# Crystals of the CdI2 type that contain sulfur: lattice parameter c, density and formation energy from calculation

Using Quantum ESPRESSO, the lattice parameter c, density and formation energy of the 6 crystals of the CdI2 type that contain sulfur collected in this table were computed with rev-vdW-DF2. As for the mean atomic mass, it is fixed by the formula and does not depend on the calculations.

| crystal | c (Å) | density (g/cm³) | mean atomic mass (u) | formation energy (eV/atom) |
|---|---|---|---|---|
| WS2 | 6.0327 | 7.70 | 82.65 | −0.6844 |
| TaS2 | 5.8988 | 7.09 | 81.69 | −1.1906 |
| HfS2 | 5.8443 | 6.09 | 80.87 | −1.7255 |
| RuS2 | 4.9772 | 5.48 | 55.06 | −0.3432 |
| ZrS2 | 5.8263 | 3.82 | 51.78 | −1.7152 |
| VS2 | 5.7652 | 3.81 | 38.35 | −1.0488 |

Among these crystals, WS2 has the largest lattice parameter c, 6.0327 Å, and RuS2 the smallest lattice parameter c, 4.9772 Å. Moving to entries with a higher density, one usually finds that the lattice parameter c is larger as well. An exception is RuS2: its density (5.48 g/cm³) is higher than that of ZrS2 (3.82 g/cm³), yet its lattice parameter c, 4.9772 Å, is smaller than that of ZrS2 (5.8263 Å).